Point defects in crystals that contain indium: maximum atomic spin moment and maximum gap near the Fermi level

Values of maximum atomic spin moment and maximum gap near the Fermi level are given for 13 point defects in crystals that contain indium. All were calculated with WC in SIESTA. Structures: relaxed with PBEsol prior to the calculations reported here.

```
crystal,crystal structure,defect,max. spin moment of an atom (μB),max. gap near the Fermi level (eV)
GaInB2N4,I-4,"B vacancy (site 2 of 2), cell of 31 atoms",0.52,1.600
In2SeS,–,"As-doped, sheet, cell of 32 atoms",0.39,1.229
AlInO3,R32,"In vacancy, cell of 39 atoms",0.46,2.231
Ga2InAs3,I-4m2,"Ti-doped, cell of 30 atoms",0.80,0.612
ScInO3,P6_3/mmc,"Sc vacancy, cell of 29 atoms",0.48,1.791
ScAl2InO6,R3,"Zn-doped, cell of 40 atoms",0.10,3.158
InAlN2,P3m1,"In vacancy, cell of 35 atoms",0.59,0.594
InGaZnO4,R3m,"In vacancy, cell of 27 atoms",0.53,1.385
Mg2AlIn3O8,R-3m,"In vacancy, cell of 27 atoms",0.43,2.007
AlGa2InO6,R3,"Ga vacancy (site 2 of 2), cell of 39 atoms",0.41,2.438
LuInAsCl,–,"Cl vacancy, sheet, cell of 35 atoms",0.23,0.950
Al3InO6,R3,"Al vacancy (site 1 of 3), cell of 39 atoms",0.37,3.323
InFe3O6,R3,"Co-doped, cell of 40 atoms",3.77,0.446
```

The largest maximum gap near the Fermi level in the table belongs to the Al vacancy in Al3InO6 (3.323 eV), the smallest maximum gap near the Fermi level to Co-doped InFe3O6 (0.446 eV). A larger maximum atomic spin moment mostly goes with a smaller maximum gap near the Fermi level in this set. The tendency does not hold in every case. Compare the In vacancy in AlInO3 and the Cl vacancy in LuInAsCl: the former has the larger maximum atomic spin moment (0.46 μB against 0.23 μB), but its maximum gap near the Fermi level is larger (2.231 eV against 0.950 eV).